The table lists ionisation energy and minimum direct gap for 8 films with (100) faces, calculated with PBE+rVV10L in VASP 6.6.1. Before these runs, all structures were relaxed using PBEsol.

| crystal | crystal structure | film | ionisation energy (eV) | minimum direct gap (eV) |
|---|---|---|---|---|
| AlGa2SbAs2(100) | Imm2 | 8.3 Å | 4.77 | 0.7 |
| SiGe3Sn2(100) | Imm2 | 8.3 Å, H-capped | 4.41 | 0.4 |
| Ca2SnO4(100) | Pbam | 8.6 Å | 5.63 | 1.6 |
| Ga3SbAs2(100) | Imm2 | 8.3 Å | 4.80 | 1.0 |
| LiInO2(100) | I4_1/amd | 4.3 Å | 5.50 | 2.0 |
| AlGaInAs3(100) | Imm2 | 8.2 Å | 5.00 | 1.1 |
| KMgBi(100) | – | 7 Å, K at the surface | 3.64 | 0.3 |
| KMg3Tl2Bi3(100) | – | 7 Å, Tl at the surface | 4.42 | 0.2 |

LiInO2(100) has the largest minimum direct gap (2.0 eV), KMg3Tl2Bi3(100) the smallest (0.2 eV). In most cases a larger minimum direct gap comes with a higher ionisation energy. The comparison between SiGe3Sn2(100) and KMg3Tl2Bi3(100) breaks the pattern. The minimum direct gap is 0.4 eV for SiGe3Sn2(100) and 0.2 eV for KMg3Tl2Bi3(100), but the ionisation energy of SiGe3Sn2(100), 4.41 eV, is lower than the 4.42 eV found for KMg3Tl2Bi3(100).